Calculated minimum direct gaps of crystals of four elements

Calculated values of minimum direct gaps are tabulated for 20 crystals of four elements. The method is SCAN and the program GPAW 26.7.0. The geometries used here come from relaxations with PBE. The mean atomic mass column is obtained from the formula, not from the calculations.

| crystal | mean atomic mass (u) | minimum direct gap (eV) |
|---|---|---|
| Cs2RbPb3I9 (P-3m1) | 141.00 | 1.6 |
| Cd3HgSeS3 (P3m1) | 89.12 | 0.6 |
| ZnCd3Se2S2 (P3m1) | 78.08 | 1.1 |
| AuSn2BiO6 (Pmm2) | 73.94 | 1.1 |
| AlGa2SbAs2 (Imm2) | 73.01 | 0.5 |
| Ga2InAs2P (P3m1) | 72.51 | 0.4 |
| Al2Ga3InAs6 (Cm) | 68.96 | 0.5 |
| KNbAg2S4 (I-42m) | 59.50 | 1.1 |
| AlGa2As2P (Imm2) | 57.87 | 1.3 |
| Ba2ZrTiO6 (Fm-3m) | 50.97 | 2.7 |
| ZrHf2SiO8 (P-4m2) | 50.36 | 2.3 |
| Be3HgSeS3 (P3m1) | 50.35 | 1.5 |
| SrCaZr2O6 (P4/mmm) | 40.61 | 4.2 |
| Al5GaSbP5 (Cm) | 40.11 | 1.2 |
| Sc2Al3In3N8 (Cmm2) | 39.21 | 1.9 |
| LaYAl2O6 (P4/mmm) | 37.78 | 3.8 |
| LaY3B4O12 (R32) | 32.04 | 4.9 |
| ScAlGa2O6 (Cm) | 30.74 | 3.7 |
| ScAl2GaN4 (Cm) | 28.08 | 3.7 |
| ScAl2GaO6 (R3) | 26.46 | 4.8 |

The extremes of minimum direct gap are LaY3B4O12 with 4.9 eV and Ga2InAs2P with 0.4 eV. On the whole, the minimum direct gap is smaller where the mean atomic mass is higher. The tendency does not hold for Cs2RbPb3I9 and Al2Ga3InAs6. Although Cs2RbPb3I9 has the higher mean atomic mass of the two (141.00 u, 68.96 u), its minimum direct gap of 1.6 eV is larger than the 0.5 eV of Al2Ga3InAs6. Compare SrCaZr2O6 and Al5GaSbP5: the mean atomic mass is 40.61 u and 40.11 u, practically the same, but the minimum direct gap is 4.2 eV and 1.2 eV.

Bear in mind that some of these crystals exist only on paper, and calculations like these cannot tell whether all of them can be made.